The following table gathers the defect formation energy, outward shift of the neighbours and maximum shift of a host atom of 10 point defects in crystals that contain nitrogen. All values come from calculations with PBEsol, carried out in VASP.

```
crystal     crystal structure                                                                 defect  defect formation energy (eV)  mean outward shift of neighbours (Å)  max. shift of a host atom (Å)
Nb3MoN4                 P-6m2                      Mo-on-Nb antisite (site 2 of 2), cell of 32 atoms                          1.89                                 -0.02                           0.02
Al4GaN5                   R3m                                    Al-on-Ga antisite, cell of 40 atoms                         -1.80                                 -0.04                           0.05
AlGa2N3                Cmc2_1                              N vacancy (site 1 of 3), cell of 23 atoms                          4.15                                 -0.05                           0.10
Ga3InN4                  P3m1                              N vacancy (site 2 of 4), cell of 31 atoms                          3.45                                 -0.04                           0.15
BN                   wurtzite  B vacancy, +1.5% biaxial strain in the (0001) plane, cell of 35 atoms                          7.99                                  0.16                           0.17
Al2GaIn3N6               P3m1                      In-on-Al antisite (site 2 of 2), cell of 36 atoms                          2.44                                  0.20                           0.22
Si3GeSn2N8                 Pm                      Ge-on-Sn antisite (site 1 of 2), cell of 28 atoms                         -1.44                                 -0.15                           0.22
ScGaIn2N4                P3m1                                           Sc vacancy, cell of 31 atoms                          9.93                                  0.21                           0.22
B5As2N3                   R3m                       B-on-As antisite (site 2 of 2), cell of 40 atoms                         -2.66                                 -0.24                           0.25
Si3Ge2SnN8                 Pm                             Ge vacancy (site 2 of 2), cell of 27 atoms                          8.94                                  0.20                           0.42
```

The maximum shift of a host atom ranges from 0.02 Å for the Mo-on-Nb antisite in Nb3MoN4 up to 0.42 Å for the Ge vacancy in Si3Ge2SnN8. The defect formation energy does not appear to follow the maximum shift of a host atom in any clear way across this table.

All defects are taken to be neutral, and their energies are given for atoms exchanged with the pure elements.